For 11 point defects in crystals that contain tantalum, the substitution energy and density of states near the Fermi level were computed with r2SCAN. The program used was VASP. The table summarises the results.

<table>
<tr><th>crystal</th><th>crystal structure</th><th>defect</th><th>substitution energy (eV)</th><th>DOS within 0.4 eV of the Fermi level (states/eV per atom)</th></tr>
<tr><td>Ta2NbWMo2</td><td>Cmm2</td><td>Sn-doped, cell of 24 atoms</td><td>0.776</td><td>0.65</td></tr>
<tr><td>Ta2CN</td><td>Pmma</td><td>H-doped, cell of 32 atoms</td><td>3.527</td><td>0.45</td></tr>
<tr><td>TaW2MoN4</td><td>P-3m1</td><td>Bi-doped, cell of 32 atoms</td><td>6.446</td><td>0.42</td></tr>
<tr><td>Ta2Al5Ag</td><td>P4/mmm</td><td>Pb-doped, cell of 32 atoms</td><td>−0.371</td><td>0.37</td></tr>
<tr><td>TaAl5Rh4</td><td>P4/mmm</td><td>Ge-doped, cell of 40 atoms</td><td>1.965</td><td>0.34</td></tr>
<tr><td>TiTaSi4</td><td>F222</td><td>Ni-doped, cell of 36 atoms</td><td>0.656</td><td>0.32</td></tr>
<tr><td>HfTa2C3</td><td>I4/mmm</td><td>Mo-doped, cell of 30 atoms</td><td>2.422</td><td>0.29</td></tr>
<tr><td>Zr2TaSiC4</td><td>P3m1</td><td>Ga-doped, cell of 32 atoms</td><td>−0.020</td><td>0.29</td></tr>
<tr><td>TaN</td><td>WC type</td><td>B-doped, cell of 36 atoms</td><td>3.329</td><td>0.27</td></tr>
<tr><td>TaC</td><td>rock salt</td><td>Cd-doped, cell of 54 atoms</td><td>4.965</td><td>0.27</td></tr>
<tr><td>TaAl3</td><td>I4/mmm</td><td>As-doped, cell of 36 atoms</td><td>1.423</td><td>0.24</td></tr>
</table>

Knowing the density of states near the Fermi level of a crystal in this table does not allow a reliable guess at its substitution energy. Among these crystals, the density of states near the Fermi level is highest for Sn-doped Ta2NbWMo2 and lowest for As-doped TaAl3, with values of 0.65 states/eV per atom and 0.24 states/eV per atom respectively.

The defects considered here are neutral, and their energies refer to atoms exchanged with the pure elements.